# Films that contain yttrium compared by work function and density of states near the Fermi level

None of the values below were measured. The work function and density of states near the Fermi level of these 7 films that contain yttrium were calculated with PBEsol in the unnamed code.

| crystal | crystal structure | film | work function (eV) | DOS within 0.2 eV of the Fermi level (states/eV per atom) |
|---|---|---|---|---|
| YSc(001) | – | 10 Å, Sc at the surface | 2.807 | 2.540 |
| Ac3Y2(110) | – | 10 Å, Y at the surface | 3.140 | 1.878 |
| YTa(001) | – | 10 Å, Ta at the surface | 4.244 | 1.241 |
| LaYMn2As2(100) | – | 8 Å, Y at the surface | 3.293 | 0.892 |
| YCu(110) | CsCl type | 9.7 Å | 3.251 | 0.848 |
| YNiCuSi2(100) | – | 8 Å, Ni at the surface | 4.258 | 0.681 |
| Y4ScAs5(100) | I4/m | 9.0 Å | 4.064 | 0.078 |

Looking at density of states near the Fermi level alone, YSc(001) leads with 2.540 states/eV per atom, and Y4ScAs5(100) trails with 0.078 states/eV per atom. As a rule, the density of states near the Fermi level falls as the work function rises in this table. Not every pair fits. With a work function of 4.244 eV, YTa(001) is ahead of YCu(110) at 3.251 eV, but its density of states near the Fermi level of 1.241 states/eV per atom is higher than the 0.848 states/eV per atom of YCu(110).